## Crystals of space group Cmc2_1 compared by formation energy, volume per atom and density

For 13 crystals of space group Cmc2_1, the formation energy, volume per atom and density were calculated with MACE-MPA-0 in MACE 0.3.16, and the results are collected below. Unlike the other columns, the mean atomic mass is not calculated but taken from the chemical formula.

```
crystal   formation energy (eV/atom)  volume per atom (Å³)  mean atomic mass (u)  density (g/cm³)
In3As2N                        -0.11                  23.9                  84.7             5.88
Zn2CdSe3                       -0.69                  25.7                  80.0             5.16
TaTlO4                         -2.07                  14.5                  74.9             8.57
In3AsN2                         0.01                  19.4                  74.6             6.37
WMo2N3                         -0.33                   9.9                  69.6            11.64
Al3Sb2P                        -0.30                  26.3                  59.2             3.74
BaCa2P2                        -1.09                  29.1                  55.9             3.19
Y3ScO6                         -3.64                  13.9                  40.8             4.88
AlGa2N3                        -0.85                  11.4                  34.7             5.08
Mg2ZnO3                        -2.37                  12.2                  27.0             3.68
K2SiO3                         -2.45                  17.5                  25.7             2.45
Na2SiO3                        -2.49                  13.4                  20.3             2.53
Li2SiO3                        -2.67                  10.2                  15.0             2.43
```

At 0.01 eV/atom, the formation energy of In3AsN2 is the highest in the table. At the other end stands Y3ScO6, whose formation energy of -3.64 eV/atom is the lowest. The mean atomic mass and the formation energy largely go together: a higher mean atomic mass usually comes with a higher formation energy. TaTlO4 and Al3Sb2P provide a counterexample. The mean atomic mass of TaTlO4 is higher (74.9 u against 59.2 u), but the formation energy of TaTlO4 is lower (-2.07 eV/atom against -0.30 eV/atom). The comparison of Y3ScO6 and K2SiO3 gives one more exception, because Y3ScO6 has the higher mean atomic mass (40.8 u against 25.7 u) and still a formation energy that is lower, namely -3.64 eV/atom for Y3ScO6 compared with -2.45 eV/atom for K2SiO3. The comparison of TaTlO4 with In3AsN2 shows that a similar mean atomic mass (74.9 u and 74.6 u) does not imply a similar formation energy (-2.07 eV/atom and 0.01 eV/atom). The mean formation energy is -2.62 eV/atom for the 6 crystals that contain oxygen and -0.48 eV/atom for those that do not. Going down the group in the series Li2SiO3 -2.67 eV/atom, Na2SiO3 -2.49 eV/atom, K2SiO3 -2.45 eV/atom, the formation energy increases steadily.